Listed here are 10 films with (010) faces with their mean nearest-neighbour distance and surface energy. The values come from calculations with PET-MAD-S 1.6+D3(BJ), run in UPET 0.3.1.

```json
[
  {"crystal": "MgSiN2(010)", "crystal structure": "Pna2_1", "film": "13.0 Å", "mean nearest-neighbour distance (Å)": 1.79, "surface energy (J/m²)": 2.38},
  {"crystal": "Sc3AlInN5(010)", "crystal structure": "Cm", "film": "8.9 Å", "mean nearest-neighbour distance (Å)": 2.12, "surface energy (J/m²)": 1.55},
  {"crystal": "Lu2YN3(010)", "crystal structure": "Immm", "film": "4.8 Å", "mean nearest-neighbour distance (Å)": 2.25, "surface energy (J/m²)": 1.55},
  {"crystal": "SrF2(010)", "crystal structure": "Pnma", "film": "5.7 Å", "mean nearest-neighbour distance (Å)": 2.36, "surface energy (J/m²)": 0.87},
  {"crystal": "Al2In2As3P(010)", "crystal structure": "Cm", "film": "4.1 Å", "mean nearest-neighbour distance (Å)": 2.41, "surface energy (J/m²)": 0.71},
  {"crystal": "AlGa2As3(010)", "crystal structure": "Cmc2_1", "film": "10.4 Å", "mean nearest-neighbour distance (Å)": 2.41, "surface energy (J/m²)": 0.80},
  {"crystal": "InAgS2(010)", "crystal structure": "Pna2_1", "film": "12.3 Å", "mean nearest-neighbour distance (Å)": 2.46, "surface energy (J/m²)": 0.53},
  {"crystal": "BaGa2As2(010)", "crystal structure": "P2_1/c", "film": "5.1 Å", "mean nearest-neighbour distance (Å)": 2.57, "surface energy (J/m²)": 0.82},
  {"crystal": "LaAs2(010)", "crystal structure": "P2_1/c", "film": "10.2 Å", "mean nearest-neighbour distance (Å)": 2.65, "surface energy (J/m²)": 0.96},
  {"crystal": "CsGeBr2Cl(010)", "crystal structure": "Cm", "film": "12.0 Å", "mean nearest-neighbour distance (Å)": 2.69, "surface energy (J/m²)": 0.17}
]
```

The surface energy and the mean nearest-neighbour distance mostly move in opposite directions in this table. Against the trend, LaAs2(010) combines a higher surface energy than Al2In2As3P(010) (0.96 J/m² versus 0.71 J/m²) with a larger mean nearest-neighbour distance (2.65 Å versus 2.41 Å).